## Crystals that contain selenium compared by effective hole mass, Debye temperature and band gap

The rows hold 11 crystals that contain selenium. Their effective hole mass, Debye temperature and band gap are calculated values, obtained with PBEsol in VASP. Mean atomic masses follow from the formulas. They are not results of the calculations.

```
crystal        structure  hole mass (mₑ)  elastic Debye temperature (K)  mean atomic mass (u)  band gap (eV)
Na2Zn2SeC           P4mm           0.747                            283                  44.6           0.52
Mg5Se4S             Immm           0.565                            417                  46.9           1.78
Mg4TeSe3           P-43m           0.463                            224                  57.7           2.02
Zn3Be3Te2Se3S       P31m           0.377                            317                  62.3           1.92
NaGaSe2            I-42d           0.446                            168                  62.7           1.74
Zn3CdSe2S2          Cmm2           0.274                            273                  66.3           1.21
Mg4Te3Se              Cm           0.498                            190                  69.9           1.99
ZnBeCdSe3           P3m1           0.303                            260                  70.6           1.07
BeCd2Se3              Cc           0.327                            238                  78.5           1.26
NaInCd2Se4         I-42m           0.286                            163                  84.8           0.90
LiBiTeSe          Pmn2_1           0.585                            167                 105.6           0.75
```

Sort the rows by mean atomic mass, and the Debye temperature mostly falls. Compare Zn3CdSe2S2 with Mg4TeSe3. The mean atomic mass is 66.3 u for Zn3CdSe2S2 and 57.7 u for Mg4TeSe3. The Debye temperature is 273 K and 224 K. So Zn3CdSe2S2 has the higher mean atomic mass and yet the higher Debye temperature. Here too the tendency fails. The mean atomic mass of ZnBeCdSe3 (70.6 u) is higher than that of NaGaSe2 (62.7 u), but the Debye temperature of ZnBeCdSe3 (260 K) is higher than that of NaGaSe2 (168 K). The mean Debye temperature is 336 K for the 3 crystals that contain sulfur, and 212 K for the rest.

Band gaps from PBEsol are usually smaller than measured ones. Whether each of these crystals can be made is not shown by such calculations. Some are purely hypothetical.